We calculated the band gaps of 12 crystals that contain iron. The method was HSE06, and the program was VASP. The crystal structures were relaxed beforehand with PBE. The mean atomic mass comes from the formula alone, not from the calculations.

| crystal | mean atomic mass (u) | band gap (eV) |
|---|---|---|
| FeRuBi2O6 (Cm) | 67.09 | 0.0 |
| FeSe (NiAs type) | 67.41 | 0.0 |
| VAlFe2 (Heusler) | 47.40 | 1.2 |
| NbAlFe2 (Heusler) | 57.89 | 1.3 |
| RbFeTe2 (C2/c) | 99.13 | 1.4 |
| FePb2H6 (Fm-3m) | 52.92 | 2.0 |
| Ba4Nb2AlFeO12 (Amm2) | 50.50 | 2.1 |
| FePCl (Pmn2_1) | 40.76 | 2.2 |
| Li4MnFe3As4O16 (Pm) | 28.78 | 2.4 |
| NaFeO2 (C2/m) | 27.71 | 2.8 |
| FeSO4 (Cmcm) | 25.32 | 3.9 |
| Cs2CdFeC6N6 (Fm-3m) | 36.89 | 5.6 |

The band gap and the mean atomic mass tend to move in opposite ways. A larger band gap usually comes with a lower mean atomic mass. FeRuBi2O6 and RbFeTe2 are a counterexample. With 1.4 eV against 0.0 eV, RbFeTe2 has the larger band gap. But its mean atomic mass is higher: 99.13 u, against 67.09 u for FeRuBi2O6.